Crystals of three elements: calculated densities of states near the Fermi level

The table below lists the densities of states near the Fermi level of 9 crystals of three elements, which I calculated with RPBE in SIESTA. I did not relax the structures in this step. They had been relaxed with PBEsol beforehand. Unlike the calculated columns, the mean atomic mass needs nothing beyond the formula.

```
crystal           DOS within 0.2 eV of the Fermi level (states/eV per atom)  mean atomic mass (u)
YSc2N3 (I4/mmm)                                                       0.018                 36.81
CrMo3N4 (P-3m1)                                                       0.479                 49.48
AlGaAg (R-3m)                                                         0.312                 68.19
TiTa2C3 (I4/mmm)                                                      0.304                 74.30
TaNbC2 (P-6m2)                                                        0.812                 74.47
BaHf3O6 (P4/mmm)                                                      0.492                 76.88
TaAl4W (Cmmm)                                                         0.780                 78.79
LaCu4Pd (R3m)                                                         0.505                 83.25
WMo3N2 (Imm2)                                                         0.541                 83.28
```

Sorting the table by density of states near the Fermi level puts most crystals in a similar order by mean atomic mass, so a higher density of states near the Fermi level usually means a higher mean atomic mass. One exception is TaNbC2: its density of states near the Fermi level is higher than that of LaCu4Pd (0.812 states/eV per atom against 0.505 states/eV per atom), yet its mean atomic mass is lower (74.47 u against 83.25 u).

Crystals that contain tantalum (3 of them) average 0.632 states/eV per atom in density of states near the Fermi level, while the remaining ones average 0.391 states/eV per atom. TaNbC2 has the highest density of states near the Fermi level in the table, at 0.812 states/eV per atom, and YSc2N3 the lowest density of states near the Fermi level, at 0.018 states/eV per atom.